**Maximum zone-centre phonon frequency without LO shift and minimum optical phonon frequency for a set of crystals that contain nitrogen: calculated values**

Calculations with r2SCAN+D3(BJ)-ATM in the unnamed plane-wave code were carried out for 8 crystals that contain nitrogen. The table gives the resulting maximum zone-centre phonon frequency without LO shift and minimum optical phonon frequency.

| crystal | max. phonon at Γ, no LO shift (cm⁻¹) | min. optical phonon at Γ (cm⁻¹) |
|---|---|---|
| Al5InN6 (P31m) | 782 | 177.43 |
| YSc4N5 (I4/m) | 583 | 199.38 |
| Ca2H3NO6 (P-62m) | 3837 | 88.05 |
| Sc4AlN5 (C2/m) | 677 | 202.38 |
| Zr3Ge3N8 (Imm2) | 882 | 103.76 |
| Al4B4As3PN4 (P-6m2) | 1021 | 27.19 |
| Al2Ga3InN6 (P-4m2) | 798 | 94.45 |
| Hf3Ge3N8 (Imm2) | 887 | 83.04 |

The highest maximum zone-centre phonon frequency without LO shift in the table belongs to Ca2H3NO6 (3837 cm⁻¹), the lowest to YSc4N5 (583 cm⁻¹). In general, the maximum zone-centre phonon frequency without LO shift is lower where the minimum optical phonon frequency is higher, with some exceptions. The tendency does not hold for Ca2H3NO6 and Al4B4As3PN4: with 88.05 cm⁻¹ the minimum optical phonon frequency of Ca2H3NO6 is higher than the 27.19 cm⁻¹ of Al4B4As3PN4, while the maximum zone-centre phonon frequency without LO shift of Ca2H3NO6, 3837 cm⁻¹, is higher than that of Al4B4As3PN4, 1021 cm⁻¹. These results do not demonstrate that all of the crystals can be made, and some exist only as hypothetical structures.